Selected films with (001) faces and their calculated surface energy and mean nearest-neighbour distance

The table below lists the surface energy and mean nearest-neighbour distance of 9 films with (001) faces. All values were calculated with PBEsol in VASP.

| crystal | crystal structure | film | surface energy (J/m²) | mean nearest-neighbour distance (Å) |
|---|---|---|---|---|
| WMo(001) | P2_1/m | 15.4 Å | 3.708 | 2.627 |
| VPt2(001) | Immm | 16.8 Å | 2.638 | 2.667 |
| Ni2Cu3(001) | Immm | 18.6 Å | 2.029 | 2.457 |
| Al4SiO8(001) | C2/m | 14.8 Å | 1.882 | 1.769 |
| NbC(001) | rock salt | 17.8 Å | 1.654 | 2.185 |
| HfNb2O6(001) | P4_2/mnm | 17.9 Å | 1.114 | 1.986 |
| NiPdSi2(001) | P2_1 | 9.3 Å | 0.847 | 2.382 |
| GdP(001) | rock salt | 14.1 Å | 0.834 | 2.799 |
| LiScTe4(001) | P2_1/c | 3.5 Å | 0.405 | 2.773 |

Within this table, the mean nearest-neighbour distance and the surface energy show no clear relation to each other. The values of the mean nearest-neighbour distance span the interval between 1.769 Å, found for Al4SiO8(001), and 2.799 Å, found for GdP(001).